# Computed density and shortest interatomic distance for a set of elemental crystals

The table lists the density and shortest interatomic distance of 19 elemental crystals, which I calculated with PBE in the unnamed code.

| crystal | density (g/cm³) | shortest distance (Å) |
|---|---|---|
| Ba (bcc) | 3.6 | 4.35 |
| Yb (fcc) | 8.1 | 3.69 |
| Na (bcc) | 1.0 | 3.64 |
| Tb (hcp) | 8.1 | 3.56 |
| Sn (I4_1/amd) | 6.9 | 3.08 |
| Y (diamond) | 3.4 | 3.05 |
| Mg (diamond) | 1.0 | 2.98 |
| La (diamond) | 6.2 | 2.89 |
| Ti (hcp) | 4.6 | 2.88 |
| Ta (bcc) | 16.4 | 2.88 |
| Pd (fcc) | 11.5 | 2.79 |
| W (bcc) | 18.9 | 2.76 |
| Ti (P6/mmm) | 4.6 | 2.65 |
| Ge (I4/mmm) | 4.8 | 2.49 |
| Co (hcp) | 9.0 | 2.48 |
| Ti (diamond) | 3.5 | 2.46 |
| Si (Ia-3) | 2.5 | 2.34 |
| Be (diamond) | 1.0 | 2.12 |
| B (Cmce) | 2.8 | 1.76 |

Across these crystals, the shortest interatomic distance shows no clear dependence on the density. The shortest interatomic distance ranges from 1.76 Å for B to 4.35 Å for Ba.